## Crystals that contain selenium: band gaps

The following table gives band gaps for 8 crystals that contain selenium. The values were obtained from HSE06+D3(BJ) calculations performed with VASP 6.6.1. All calculations start from geometries previously relaxed with r2SCAN+D3(BJ). The mean atomic mass is not a calculated result but follows directly from the chemical formula.

```
crystal	structure	mean atomic mass (u)	band gap (eV)
Bi2TeSe2	C2/m	141	0.8
SnTeSe	P3m1	108	0.0
Sb2AsTeSe	C2/m	105	0.0
Ta2MoSe4S2	P3m1	93	0.0
Sn6Se11S	Cm	90	1.4
ZrSe2	R-3m	83	1.0
GaSe	P6_3mc	74	1.9
SiSeS	P2/m	46	1.3
```

Crystals with a higher mean atomic mass tend to have a smaller band gap. The tendency does not hold for Bi2TeSe2 and Sb2AsTeSe. Although Bi2TeSe2 has a higher mean atomic mass (141 u, against 105 u for Sb2AsTeSe), its band gap of 0.8 eV is larger than the 0.0 eV of Sb2AsTeSe.